Below are calculated values of the lattice parameter b, lattice parameter c and transverse speed of sound for 8 crystals of space group Pc that contain oxygen, obtained with PET-OMat-S in UPET.

| crystal | b (Å) | c (Å) | transverse speed of sound (km/s) |
|---|---|---|---|
| TiNbO4 | 4.7867 | 5.67 | 4.2 |
| HfWO4 | 5.0305 | 5.48 | 2.9 |
| ZrWO4 | 5.1940 | 5.34 | 3.5 |
| ZrVO4 | 4.9663 | 5.40 | 4.0 |
| HfNbO4 | 5.1773 | 5.30 | 3.3 |
| HfWN2O2 | 5.0913 | 5.24 | 3.2 |
| HfVO4 | 4.9442 | 5.36 | 3.5 |
| TiVO4 | 4.5991 | 5.48 | 4.8 |

- TiVO4 stands out with the highest transverse speed of sound, 4.8 km/s, whereas the lowest value, 2.9 km/s, is found for HfWO4.
- As a rule, though not in every case, the crystals with a higher transverse speed of sound are those with a smaller lattice parameter b.
- A counterexample is ZrWO4, whose transverse speed of sound (3.5 km/s) is higher than that of HfWO4 (2.9 km/s) but whose lattice parameter b (5.1940 Å) is larger than the value for HfWO4 (5.0305 Å).
- The mean transverse speed of sound is 3.2 km/s among the 4 crystals that contain hafnium and 4.1 km/s among those that do not.
- Replacing one element by its heavier group neighbours lowers the transverse speed of sound at each step: TiVO4 4.8 km/s, ZrVO4 4.0 km/s, HfVO4 3.5 km/s.